Computed Fermi velocity, minimum optical phonon frequency, volume per atom and maximum zone-centre phonon frequency without LO shift for crystals of three elements

Here we look at 11 crystals of three elements. For each one, the Fermi velocity, minimum optical phonon frequency, volume per atom and maximum zone-centre phonon frequency without LO shift were computed with r2SCAN, using VASP 6.6.1, and the results are collected in the table.

| crystal | mean Fermi velocity (×10⁵ m/s) | min. optical phonon at Γ (cm⁻¹) | volume per atom (Å³) | max. phonon at Γ, no LO shift (cm⁻¹) |
|---|---|---|---|---|
| AlSnTe2 (P4/mmm) | 6.4 | -28.78 | 28.86 | 98 |
| InCd2Ag (F-43m) | 13.5 | 58.40 | 21.53 | 102 |
| CaHgBi (half-Heusler) | 4.8 | 80.52 | 31.48 | 138 |
| Fe2PtSn (F-43m) | 5.8 | 147.71 | 15.03 | 201 |
| AlInPt (half-Heusler) | 11.3 | 163.59 | 19.65 | 215 |
| MgPtSb (half-Heusler) | 8.5 | 134.97 | 20.71 | 239 |
| ScGaPt2 (Heusler) | 7.6 | 57.54 | 16.15 | 246 |
| TaWGe2 (P4/mmm) | 5.2 | -87.45 | 17.34 | 260 |
| TiCo2Ge (Heusler) | 4.3 | 217.64 | 12.23 | 269 |
| MgSc2Al (Heusler) | 3.6 | 217.61 | 20.80 | 288 |
| ZrSiGe2 (P-4m2) | 3.1 | 34.33 | 25.02 | 329 |

A crystal with a higher Fermi velocity will, more often than not, have a lower maximum zone-centre phonon frequency without LO shift. Not every pair follows this rule. ScGaPt2 has a higher Fermi velocity than CaHgBi (7.6 ×10⁵ m/s against 4.8 ×10⁵ m/s), yet its maximum zone-centre phonon frequency without LO shift is higher: 246 cm⁻¹ against 138 cm⁻¹. Of all the crystals listed, InCd2Ag has the highest Fermi velocity and ZrSiGe2 the lowest Fermi velocity, with 13.5 ×10⁵ m/s and 3.1 ×10⁵ m/s. The 3 crystals that contain germanium have a mean Fermi velocity of 4.2 ×10⁵ m/s. For the others the mean is 7.7 ×10⁵ m/s.

Look first for negative entries among the phonon frequencies. Each one stands for an imaginary frequency, which shows that this form of the structure is not stable.